20 crystals of 5 elements with their formation energy, density and mean nearest-neighbour distance, calculated with MACE-MPA-0 in MACE 0.3.16. Unlike the other columns, mean atomic mass follows directly from the formula.

\begin{tabular}{lrrrrr}
\hline
crystal & structure & mean atomic mass (u) & formation energy (eV/atom) & density (g/cm³) & mean nearest-neighbour distance (Å) \\
\hline
CsRbAgBiCl6 & F-43m & 74.79 & -1.452 & 3.78 & 2.962 \\
SrLi2TaNbSe7 & Cmmm & 77.35 & -0.915 & 5.53 & 2.611 \\
Al2In2SbAs2P & P1 & 73.27 & -0.295 & 4.52 & 2.511 \\
Zn4Hg4TeSe3S4 & P3m1 & 97.29 & -0.422 & 6.20 & 2.461 \\
Rb2Ti2Cu2P3N & Fmm2 & 50.07 & -0.576 & 3.56 & 2.334 \\
CdCuAgSiS4 & I-4 & 55.02 & -0.485 & 4.31 & 2.285 \\
Ba4ZrHfTi2O12 & I4/mmm & 55.34 & -3.325 & 6.49 & 2.196 \\
BaSrZrTiO6 & Pmmm & 46.00 & -3.294 & 5.51 & 2.188 \\
Na12In2CuAgO8 & Amm2 & 33.54 & -1.186 & 2.99 & 2.183 \\
Al4Ga4As5PN2 & Cm & 51.28 & -0.431 & 4.38 & 2.163 \\
SrMgZrSnO6 & I-4 & 41.79 & -2.662 & 5.29 & 2.148 \\
Na12CuAgAu2O8 & Amm2 & 40.38 & -1.180 & 3.67 & 2.147 \\
Ba3LaTaAl3O12 & Amm2 & 50.24 & -3.069 & 6.64 & 2.112 \\
Sr4ZrHfTi2O12 & Pmm2 & 45.40 & -3.358 & 5.53 & 2.080 \\
Mg2Sc2AlGaO8 & Pm & 25.94 & -3.040 & 3.80 & 1.960 \\
MgZnAl2Ga2O8 & Imm2 & 29.36 & -2.525 & 4.75 & 1.955 \\
MgHfZnSiO6 & R3 & 39.23 & -2.760 & 6.31 & 1.891 \\
Hf3Si2Ge2SnO16 & Pmm2 & 46.32 & -2.654 & 7.21 & 1.875 \\
TiSi2Ge4SnO16 & Pmm2 & 32.05 & -2.165 & 5.47 & 1.855 \\
LuY3Si6N8O6 & Cm & 34.09 & -2.191 & 4.76 & 1.801 \\
\hline
\end{tabular}

Mean nearest-neighbour distance is largest for CsRbAgBiCl6 (2.962 Å) and smallest for LuY3Si6N8O6 (1.801 Å). Where mean nearest-neighbour distance is larger, mean atomic mass is mostly higher as well. An exception is Na12In2CuAgO8: its mean nearest-neighbour distance is larger than that of Hf3Si2Ge2SnO16 (2.183 Å against 1.875 Å), yet its mean atomic mass is lower (33.54 u against 46.32 u).